We calculate the maximum atomic spin moment and degree of spin polarisation near the Fermi level of 15 crystals of space group R3m with r2SCAN in VASP and collect the values in the table below. The calculations start from structures already relaxed with PBEsol. Unlike the other columns, the mean atomic mass follows directly from the formula. These results say nothing about whether every crystal here can actually be made. Some are known only from calculations.

| crystal | mean atomic mass (u) | max. spin moment of an atom (μB) | degree of spin polarisation (%) |
|---|---|---|---|
| FeRuAs2O6 | 40 | 3.9 | 26.65 |
| Al2CoNi | 43 | 1.6 | 42.22 |
| NbCrSiC | 46 | 2.1 | 14.70 |
| LuZnFeO4 | 51 | 4.1 | 39.45 |
| Li4In2CoAg | 53 | 1.9 | 23.56 |
| CeGa3B3 | 55 | 1.2 | 78.73 |
| CdCoS2 | 59 | 2.4 | 24.37 |
| CoNi2Cu2 | 61 | 1.9 | 60.59 |
| FeNi2Pd | 70 | 3.0 | 69.95 |
| Hf2Ti2N3 | 71 | 0.3 | 26.51 |
| RuBiO3 | 72 | 0.8 | 93.24 |
| CdCoSe2 | 82 | 2.4 | 26.96 |
| Mn2NiPdSb2 | 86 | 4.0 | 43.46 |
| CrCdTe2 | 105 | 3.8 | 100.00 |
| CdCoTe2 | 107 | 2.1 | 37.21 |

Of all entries, LuZnFeO4 reaches the largest maximum atomic spin moment (4.1 μB), while Hf2Ti2N3 stays at the smallest (0.3 μB). The table reveals no clear link between the maximum atomic spin moment and the mean atomic mass.